Here we look at 14 crystals that contain aluminium. Their effective electron mass and lattice thermal conductivity at 300 K were calculated with r2SCAN, using the unnamed plane-wave code, and are given in the table.

| crystal | structure | electron mass (mₑ) | lattice thermal conductivity at 300 K (W/(m K)) |
|---|---|---|---|
| AlIn4P5 | R3m | 0.105 | 33 |
| Al5SbAs3P | R3m | 0.336 | 38 |
| Al4SbAs2P | R3m | 0.332 | 40 |
| Al3BAsP3 | Pmm2 | 0.386 | 27 |
| Al3Ga3Sb5As | P3m1 | 0.149 | 24 |
| Al3Ga2InP6 | P3m1 | 0.314 | 37 |
| Al4Sb3As | Amm2 | 0.155 | 42 |
| Al3Sb2As | Imm2 | 0.357 | 44 |
| Al5As3P2 | R3m | 0.322 | 55 |
| AlGa4As5 | R3m | 0.066 | 34 |
| Al3Ga2InSb6 | P3m1 | 0.058 | 19 |
| Al7As6P | R3m | 0.322 | 62 |
| Al2GaIn2N5 | R3m | 0.157 | 62 |
| Sc2Al2InN5 | C2/m | 0.585 | 6 |

In this table we could not see any clear relation between the effective electron mass and the lattice thermal conductivity at 300 K. Of all the crystals in the table, Sc2Al2InN5 has the largest effective electron mass (0.585 mₑ) and Al3Ga2InSb6 the smallest (0.058 mₑ). The 5 crystals that contain gallium have a mean effective electron mass of 0.149 mₑ, compared with 0.322 mₑ for the others.